### Crystals that contain gallium compared by densities of states near the Fermi level

For 9 crystals that contain gallium the table gives densities of states near the Fermi level. The numbers were calculated with PBEsol, run in GPAW. Structure relaxation was done first, with r2SCAN, and the values here build on those structures. No calculation is needed for the mean atomic mass, since the formula fixes it.

```
crystal   structure  DOS within 0.2 eV of the Fermi level (states/eV per atom)  mean atomic mass (u)
GaInP2         R-3m                                                      0.540                    62
GaAs      rock salt                                                      0.537                    72
GaP       rock salt                                                      0.530                    50
GaMo3         Pm-3n                                                      0.452                    89
LuGa3Te4       I422                                                      0.393                   112
Ga5Hg         P-6m2                                                      0.379                    92
Ga2Re      P6_3/mmc                                                      0.370                   109
GaInSbP        P3m1                                                      0.142                    84
Ga2AsN         P3m1                                                      0.119                    57
```

Looking at density of states near the Fermi level, the range runs from 0.119 states/eV per atom for Ga2AsN up to 0.540 states/eV per atom for GaInP2. There is no clear pattern between mean atomic mass and density of states near the Fermi level across these crystals.